What follows is a table of 8 crystals of two elements with their elastic constant C11, elastic constant C33, Fermi velocity and density of states near the Fermi level. None of the values is measured. All were calculated at the PBE+D3(BJ) level using VASP.

| crystal | structure | C11 (GPa) | C33 (GPa) | mean Fermi velocity (×10⁵ m/s) | DOS within 0.2 eV of the Fermi level (states/eV per atom) |
|---|---|---|---|---|---|
| CuO | P4_2/mmc | 211 | 353 | 2.9 | 0.564 |
| PdTe2 | CdI2 type | 127 | 90 | 6.8 | 0.482 |
| PdPb2 | I4/mmm | 90 | 72 | 7.9 | 0.597 |
| PtPb2 | I4/mmm | 83 | 68 | 7.5 | 0.606 |
| TiTe2 | CdI2 type | 89 | 63 | 4.6 | 0.474 |
| TaSe2 | CdI2 type | 149 | 62 | 5.7 | 0.484 |
| HfTe2 | CdI2 type | 79 | 55 | 5.1 | 0.295 |
| InS | P6_3/mmc | 74 | 37 | 5.7 | 0.486 |

If we compare the elastic constant C33 with the elastic constant C11, we find that the two rise together for the most part. One exception is PdPb2 compared with TaSe2. Although the elastic constant C33 of PdPb2 is higher, at 72 GPa against 62 GPa, its elastic constant C11 of 90 GPa is lower than the 149 GPa of TaSe2. Of all the crystals listed, CuO has the highest elastic constant C33 (353 GPa) and InS the lowest (37 GPa).